I calculated the Fermi velocity, density of states near the Fermi level and lattice parameter a of 15 crystals of space group I4/mmm that contain copper with r2SCAN in VASP, and the table below lists the results.

| crystal | mean Fermi velocity (×10⁵ m/s) | DOS within 0.2 eV of the Fermi level (states/eV per atom) | a (Å) |
|---|---|---|---|
| Cu2AgAu | 11.70 | 0.28 | 4.0518 |
| Ti2AlCu | 3.22 | 1.08 | 3.9134 |
| Al3Cu | 12.38 | 0.34 | 3.8812 |
| LiCu3 | 9.30 | 0.29 | 3.5872 |
| Cu2Pb | 9.60 | 0.39 | 3.2754 |
| HfCu2 | 2.67 | 0.47 | 3.2535 |
| InCu2 | 12.54 | 0.21 | 3.1908 |
| Hf2Cu | 3.89 | 0.45 | 3.1501 |
| GaCu2 | 11.24 | 0.24 | 3.0497 |
| MgCu2 | 10.41 | 0.32 | 3.0459 |
| CdCu2 | 11.54 | 0.28 | 3.0434 |
| CuF | 1.97 | 0.46 | 3.0151 |
| AlCu2 | 11.07 | 0.22 | 3.0032 |
| Cu | 11.39 | 0.29 | 2.9110 |
| ZnCu2 | 11.48 | 0.28 | 2.8995 |

Of all entries, InCu2 comes out with the highest Fermi velocity (12.54 ×10⁵ m/s), while CuF has the lowest (1.97 ×10⁵ m/s). Crystals with a higher Fermi velocity mostly have a lower density of states near the Fermi level, though not without exceptions. An exception I find is Al3Cu, whose Fermi velocity (12.38 ×10⁵ m/s) is higher than that of AlCu2 (11.07 ×10⁵ m/s) while its density of states near the Fermi level (0.34 states/eV per atom) is higher than that of AlCu2 (0.22 states/eV per atom). I find the Fermi velocity increasing at every step of the series AlCu2 11.07 ×10⁵ m/s, GaCu2 11.24 ×10⁵ m/s, InCu2 12.54 ×10⁵ m/s.